### Calculated mean nearest-neighbour distance, electron affinity and minimum direct gap of films with (010) faces

We calculated the mean nearest-neighbour distance, electron affinity and minimum direct gap of 10 films with (010) faces with r2SCAN, using the unnamed plane-wave code, and the results are listed below.

| crystal | crystal structure | film | mean nearest-neighbour distance (Å) | electron affinity (eV) | minimum direct gap (eV) |
|---|---|---|---|---|---|
| In3BiS6(010) | P2_1/m | 7.7 Å | 2.48 | 4.696 | 1.704 |
| InCdAgSe3(010) | Cm | 10.7 Å | 2.58 | 4.441 | 1.279 |
| Ga4CdBi4S(010) | R3m | 4.4 Å | 2.59 | 3.618 | 1.477 |
| TaInO4(010) | P2/c | 11.6 Å | 1.95 | 3.571 | 3.808 |
| ZnCdTe2(010) | Cm | 6.6 Å | 2.66 | 3.469 | 2.058 |
| BaSe2(010) | C2/c | 12.0 Å | 2.69 | 3.209 | 0.985 |
| MgSc2GeO6(010) | P2_1/c | 10.6 Å | 1.92 | 3.037 | 3.617 |
| PbSO3(010) | P2_1/m | 10.6 Å | 1.72 | 2.821 | 3.490 |
| YSc2In2N5(010) | Imm2 | 9.2 Å | 2.26 | 2.633 | 1.393 |
| ZrO2(010) | P2_1/c | 10.5 Å | 2.04 | 1.243 | 2.486 |

On the whole, a larger minimum direct gap goes with a smaller mean nearest-neighbour distance in this table. Expect some exceptions. The tendency does not hold for ZnCdTe2(010) and YSc2In2N5(010). The minimum direct gap of ZnCdTe2(010) is 2.058 eV and that of YSc2In2N5(010) is 1.393 eV, but the mean nearest-neighbour distance of ZnCdTe2(010) (2.66 Å) is larger than that of YSc2In2N5(010) (2.26 Å). Among these crystals, BaSe2(010) has the largest mean nearest-neighbour distance (2.69 Å) and PbSO3(010) the smallest (1.72 Å).